# Table of band gaps for crystals of space group I-42m

What follows is a table of band gaps for 7 crystals of space group I-42m, computed with VASP at the PBEsol0 level. The geometries come from an earlier relaxation with r2SCAN and were kept as they were for the present calculations. The column with the mean atomic mass is taken from the formula of each crystal rather than from the calculations.

| crystal | band gap (eV) | mean atomic mass (u) |
|---|---|---|
| MgAu2GeSe4 | 0.64 | 100.84 |
| CdCu2SnSe4 | 1.13 | 84.26 |
| CdCu2GeTe4 | 1.20 | 102.82 |
| MgAg2GeSe4 | 1.69 | 78.57 |
| MgCu2GeSe4 | 1.76 | 67.49 |
| Cu2HgGeS4 | 1.77 | 66.07 |
| LiLaTi2O6 | 4.25 | 33.76 |

A larger band gap mostly goes together with a lower mean atomic mass in this set, with some exceptions. An example that runs the other way is CdCu2GeTe4, whose band gap of 1.20 eV is larger than the 0.64 eV of MgAu2GeSe4, while its mean atomic mass, 102.82 u, is higher than the 100.84 u found for MgAu2GeSe4.